### Calculated density, volume per atom and formation energy for crystals that contain vanadium

This table gives calculated values of the density, volume per atom and formation energy for 12 crystals that contain vanadium, obtained with PBE in VASP. The mean atomic mass is not a calculated result. It follows directly from the chemical formula.

```json
[
  {"crystal": "VGaC2 (R3m)", "density (g/cm³)": 4.92, "volume per atom (Å³)": 12.2, "formation energy (eV/atom)": 0.36, "mean atomic mass (u)": 36},
  {"crystal": "V3Hg8Pd (P4/mmm)", "density (g/cm³)": 12.73, "volume per atom (Å³)": 20.3, "formation energy (eV/atom)": 0.28, "mean atomic mass (u)": 155},
  {"crystal": "V3Cd8Pd (P4/mmm)", "density (g/cm³)": 8.21, "volume per atom (Å³)": 19.5, "formation energy (eV/atom)": 0.19, "mean atomic mass (u)": 97},
  {"crystal": "VAl3N (Pm-3m)", "density (g/cm³)": 3.73, "volume per atom (Å³)": 13.0, "formation energy (eV/atom)": 0.04, "mean atomic mass (u)": 29},
  {"crystal": "VW2Ge6 (C2/m)", "density (g/cm³)": 10.32, "volume per atom (Å³)": 15.3, "formation energy (eV/atom)": -0.01, "mean atomic mass (u)": 95},
  {"crystal": "TaNbV2C4 (P4/mmm)", "density (g/cm³)": 8.56, "volume per atom (Å³)": 10.3, "formation energy (eV/atom)": -0.51, "mean atomic mass (u)": 53},
  {"crystal": "TaVC2 (P2/m)", "density (g/cm³)": 10.38, "volume per atom (Å³)": 10.2, "formation energy (eV/atom)": -0.54, "mean atomic mass (u)": 64},
  {"crystal": "V6AlSiC4 (P-6m2)", "density (g/cm³)": 5.24, "volume per atom (Å³)": 10.8, "formation energy (eV/atom)": -0.57, "mean atomic mass (u)": 34},
  {"crystal": "V2GaN (P6_3/mmc)", "density (g/cm³)": 6.52, "volume per atom (Å³)": 11.8, "formation energy (eV/atom)": -0.78, "mean atomic mass (u)": 46},
  {"crystal": "Nb5VN3 (Cm)", "density (g/cm³)": 7.87, "volume per atom (Å³)": 13.1, "formation energy (eV/atom)": -0.94, "mean atomic mass (u)": 62},
  {"crystal": "Cs4VBiCl12 (P-3m1)", "density (g/cm³)": 3.25, "volume per atom (Å³)": 34.6, "formation energy (eV/atom)": -1.51, "mean atomic mass (u)": 68},
  {"crystal": "MgV4Mn3O12 (Im-3)", "density (g/cm³)": 4.79, "volume per atom (Å³)": 10.1, "formation energy (eV/atom)": -2.08, "mean atomic mass (u)": 29}
]
```

Crystals with a larger volume per atom tend to have a higher mean atomic mass. The tendency does not hold for VAl3N and TaVC2. The volume per atom of VAl3N, 13.0 Å³, is larger than that of TaVC2, 10.2 Å³, but its mean atomic mass, 29 u, is lower than the 64 u of TaVC2.